### Poisson's ratio, lattice parameter c, Young's modulus and basal-plane phonon-limited electron mobility at 300 K for a set of crystals of space group R-3m that contain sulfur

The entries in the table are the Poisson's ratio, lattice parameter c, Young's modulus and basal-plane phonon-limited electron mobility at 300 K of 8 crystals of space group R-3m that contain sulfur, computed with PBEsol in Quantum ESPRESSO 7.5. Mobilities combine HSE06 bands (VASP) with GGA electron–phonon couplings (Quantum ESPRESSO).

```
crystal  Poisson's ratio  c (Å)  Young's modulus (GPa)  basal-plane phonon-limited electron mobility at 300 K (cm²/(V s))
KInS2              0.274  21.66                  65.70                                                              162.8
RbBiS2             0.261  22.87                  59.61                                                               90.5
KBiS2              0.254  22.01                  61.56                                                               91.5
NaBiS2             0.250  20.18                  65.61                                                               98.8
RbYS2              0.243  22.67                  71.66                                                               38.3
RbScS2             0.242  22.45                  80.77                                                               41.1
KYS2               0.236  21.71                  74.82                                                               38.8
LiScS2             0.226  17.98                  98.08                                                               77.7
```

The Young's modulus ranges from 59.61 GPa for RbBiS2 to 98.08 GPa for LiScS2. There is a general tendency in the table for the Poisson's ratio to be lower when the Young's modulus is higher. KInS2 and KBiS2 go against this trend. KInS2 has the higher Young's modulus of the two (65.70 GPa against 61.56 GPa), yet its Poisson's ratio, 0.274, is higher than that of KBiS2, 0.254. The series NaBiS2 65.61 GPa, KBiS2 61.56 GPa, RbBiS2 59.61 GPa replaces a single element by the next one down its group, and each step lowers the Young's modulus.